## Point defects in crystals that contain tantalum: distance to the site's neighbours and substitution energy

Calculated values of distance to the site's neighbours and substitution energy follow for 12 point defects in crystals that contain tantalum. Method: PET-OMat-S. Program: UPET 0.3.1.

| crystal | crystal structure | defect | mean distance to neighbours (Å) | substitution energy (eV) |
|---|---|---|---|---|
| ZrTaNb2N4 | P3m1 | V-doped, cell of 32 atoms | 2.18 | 0.46 |
| TaNbN2 | P-6 | B-doped, cell of 36 atoms | 2.20 | 2.68 |
| TaNbC2 | P-3m1 | Hf-doped, cell of 32 atoms | 2.21 | -0.65 |
| TiTa3C4 | Pmmm | Sc-doped, cell of 32 atoms | 2.27 | -0.61 |
| Ta2Nb3C5 | R-3m | Zr-doped, cell of 40 atoms | 2.29 | -0.79 |
| TaWMo3P5 | P3m1 | C-doped, cell of 40 atoms | 2.37 | 2.16 |
| Ta2Ni | I4/mcm | Fe-doped, cell of 24 atoms | 2.58 | 0.27 |
| Ta3Fe | Fm-3m | V-doped, cell of 32 atoms | 2.72 | 0.20 |
| TaNi5 | F-43m | Fe-doped, cell of 24 atoms | 2.76 | 0.30 |
| Ta | bcc | Fe-doped, cell of 32 atoms | 2.77 | 0.01 |
| TaNbCo4 | F-43m | W-doped, cell of 24 atoms | 2.79 | 0.52 |
| TiTaNbAl9 | Fmm2 | Cd-doped, cell of 36 atoms | 2.88 | 1.22 |

The distance to the site's neighbours of Cd-doped TiTaNbAl9 is the largest in the set (2.88 Å). The distance to the site's neighbours of V-doped ZrTaNb2N4 is the smallest (2.18 Å). Knowing the substitution energy of a crystal in this table does not help predict its distance to the site's neighbours. The 3 crystals that contain carbon have a mean distance to the site's neighbours of 2.26 Å. The others average 2.58 Å. Note on defects: neutral charge, with atoms exchanged with the pure elements.